The substitution energy, density of states near the Fermi level and distance to the site's neighbours of bismuth-doped crystals

Calculations with PBEsol in the unnamed plane-wave code provide the substitution energy, density of states near the Fermi level and distance to the site's neighbours of the 6 bismuth-doped crystals gathered in the table below.

\begin{tabular}{lrrrrr}
\hline
crystal & crystal structure & defect & substitution energy (eV) & DOS within 0.4 eV of the Fermi level (states/eV per atom) & mean distance to neighbours (Å) \\
\hline
ZrHfTi2N4 & C2/m & Bi-doped, cell of 32 atoms & 8.2 & 0.4 & 2.337 \\
TiNb2N3 & Cmcm & Bi-doped, cell of 24 atoms & 7.8 & 0.3 & 2.387 \\
Hf2CN & P-3m1 & Bi-doped, cell of 36 atoms & 7.0 & 0.3 & 2.453 \\
ThRu2Ge2 & I4/mmm & Bi-doped, cell of 25 atoms & 2.0 & 0.5 & 2.654 \\
ZrTiPd2Si4 & Pm & Bi-doped, cell of 32 atoms & 1.9 & 0.4 & 2.792 \\
RhSn2 & I4/mcm & Bi-doped, cell of 24 atoms & 0.6 & 0.4 & 3.251 \\
\hline
\end{tabular}

The relation is in fact complete: the order of the crystals by distance to the site's neighbours is precisely the reverse of their order by substitution energy. Averaged over the 3 crystals that contain nitrogen, the substitution energy comes to 7.7 eV, compared with 1.5 eV for the remainder. The defect energies assume neutral defects and atoms exchanged with the pure elements.